**Table of distance to the site's neighbours and maximum gap near the Fermi level: point defects in crystals that contain magnesium**

For 11 point defects in crystals that contain magnesium, VASP calculations at the PBE level give the distance to the site's neighbours and maximum gap near the Fermi level shown below.

```
crystal     crystal structure                                         defect  mean distance to neighbours (Å)  max. gap near the Fermi level (eV)
MgSiO3                   Imm2                                         25% Al                            1.901                                 4.4
MgZnSi2O6                  R3                                       12.5% Ga                            1.978                                 4.1
MgCdC2O6                  R-3                      B-doped, cell of 40 atoms                            1.372                                 3.3
Mg2SiGeO6                  R3                     Sb-doped, cell of 40 atoms                            2.116                                 2.6
MgSiN2                 Pna2_1                                        12.5% O                            1.828                                 2.0
Mg2AlGa3O8                 Cm                                        12.5% F                            2.191                                 1.7
Mg2Zn3O5                  R3m                      S-doped, cell of 30 atoms                            2.295                                 1.1
MgTi2MnO6                  R3                     Sb-doped, cell of 40 atoms                            2.033                                 1.0
SrMg2N2                 P-3m1                                       5.56% Sb                            2.288                                 0.7
MgZnO2                    R3m  25% F, +3% biaxial strain in the (0001) plane                            2.243                                 0.5
MgTiN2                   Pnma                      C-doped, cell of 32 atoms                            2.117                                 0.4
```

The largest distance to the site's neighbours belongs to S-doped Mg2Zn3O5 (2.295 Å), the smallest to B-doped MgCdC2O6 (1.372 Å). Crystals with a larger maximum gap near the Fermi level mostly have a smaller distance to the site's neighbours. Compare S-doped Mg2Zn3O5 with C-doped MgTiN2. With 1.1 eV, S-doped Mg2Zn3O5 has the larger maximum gap near the Fermi level (against 0.4 eV), yet its distance to the site's neighbours of 2.295 Å is larger than the 2.117 Å of C-doped MgTiN2.